### Surface energy, ionisation energy and mean nearest-neighbour distance for a set of films with (100) faces

For this exercise we took 11 films with (100) faces and calculated their surface energy, ionisation energy and mean nearest-neighbour distance with r2SCAN, using VASP. The results are in the table.

| crystal | crystal structure | film | surface energy (J/m²) | ionisation energy (eV) | mean nearest-neighbour distance (Å) |
|---|---|---|---|---|---|
| SiO2(100) | rutile | 10.5 Å | 1.377 | 9.0 | 1.73 |
| GeO2(100) | Pbcn | 8.6 Å | 1.842 | 8.8 | 1.83 |
| HfSiO4(100) | P-42_1m | 9.0 Å | 0.633 | 7.7 | 1.73 |
| BaSrF4(100) | P4/nmm | 4.2 Å | 0.503 | 7.2 | 2.45 |
| Zn2CdO3(100) | Cmc2_1 | 10.1 Å | 1.133 | 6.5 | 1.96 |
| TiSiO4(100) | C2/m | 4.4 Å | 1.288 | 6.2 | 1.79 |
| Cs2PdI6(100) | I4/mmm | 13.3 Å | 0.129 | 6.2 | 2.98 |
| AlIn2SbAs2(100) | Imm2 | 8.7 Å | 0.547 | 5.1 | 2.58 |
| AlGa2Sb3(100) | I-4m2 | 8.8 Å | 0.581 | 4.9 | 2.65 |
| KMgBi(100) | P4/nmm | 12.2 Å | 0.442 | 3.7 | 3.14 |
| Ca4Bi2O(100) | I4/mmm | 4.7 Å | 0.746 | 3.3 | 2.66 |

The highest ionisation energy in the table belonged to SiO2(100), with 9.0 eV, and the lowest to Ca4Bi2O(100), with 3.3 eV. When we sorted the crystals by ionisation energy, the mean nearest-neighbour distance mostly went the other way: where the ionisation energy was higher, the mean nearest-neighbour distance was usually smaller. The trend did not hold for every pair. BaSrF4(100) had the higher ionisation energy (7.2 eV against 6.2 eV), yet its mean nearest-neighbour distance (2.45 Å) was larger than that of TiSiO4(100) (1.79 Å).